# Table of effective hole mass and band gap for crystals that contain yttrium

Calculated effective hole mass and band gap for 11 crystals that contain yttrium. Method: LDA. Code: GPAW. Geometry came from an earlier relaxation with PBEsol, not with the method used here. Mean atomic mass here is a formula value, not an output of the runs.

| crystal | mean atomic mass (u) | hole mass (mₑ) | band gap (eV) |
|---|---|---|---|
| LaLu2YO6 (Pmn2_1) | 67.38 | 1.10 | 4.4 |
| YTaO4 (Cmmm) | 55.64 | 2.28 | 2.6 |
| KYSn2O6 (P4/mmm) | 46.14 | 1.53 | 1.5 |
| YGa2InO6 (P-3m1) | 43.92 | 1.90 | 1.9 |
| YAl2Ga4InN8 (Pm) | 40.54 | 0.87 | 1.5 |
| YAlGa2N4 (P-42m) | 38.92 | 1.22 | 1.5 |
| YAl2InO6 (P-3m1) | 35.37 | 1.64 | 2.6 |
| YAl3Ga2N6 (P3m1) | 32.78 | 0.90 | 2.2 |
| YAlO3 (cubic perovskite) | 32.78 | 0.73 | 2.8 |
| YAl4Ga3N8 (Pm) | 32.38 | 2.55 | 2.4 |
| KYTi2O6 (P4/mmm) | 31.97 | 1.38 | 1.6 |

Band gap and mean atomic mass do not follow each other here in any clear way.